For 6 crystals of space group P-3m1 that contain oxygen, we calculated the lattice parameter a, formation energy and density. The calculations used r2SCAN+D4 and were carried out in VASP.

| crystal | a (Å) | formation energy (eV/atom) | density (g/cm³) |
|---|---|---|---|
| CdH2O2 | 3.51 | -1.1854 | 4.96 |
| Cd3H4O5 | 3.45 | -1.1866 | 5.55 |
| Mg3H4O5 | 3.07 | -2.1090 | 2.69 |
| Lu2SO2 | 3.70 | -3.5484 | 8.94 |
| Pr2SO2 | 3.95 | -3.5673 | 6.24 |
| La2SO2 | 4.04 | -3.5804 | 5.78 |

The formation energy and the lattice parameter a mostly pull in opposite directions. A higher formation energy usually comes with a smaller lattice parameter a. CdH2O2 and Mg3H4O5 break the pattern. The formation energy of CdH2O2, -1.1854 eV/atom, is higher than the -2.1090 eV/atom of Mg3H4O5. Even so, its lattice parameter a is larger: 3.51 Å against 3.07 Å.